All entries are calculated values: the band gap and energy above the bulk of 8 sheets that contain tungsten, computed with rev-vdW-DF2 using CP2K.

```
crystal       form  band gap (eV)  energy above the bulk (J/m²)
WTeSe     4 layers          0.203                           0.4
WTe2      3 layers          0.964                           0.4
WMoTe4    3 layers          0.906                           0.4
NbWTe2S2  2 layers          0.000                           0.5
WAsBr     2 layers          0.000                           0.5
TaWS4     3 layers          0.000                           0.5
WSe2      2 layers          1.373                           0.4
WMoTe3S   2 layers          0.405                           0.4
```

Among the entries, 3 crystals contain sulfur. Their mean band gap is 0.135 eV, against 0.689 eV for the rest of the table. A higher energy above the bulk is, for most entries, accompanied by a smaller band gap.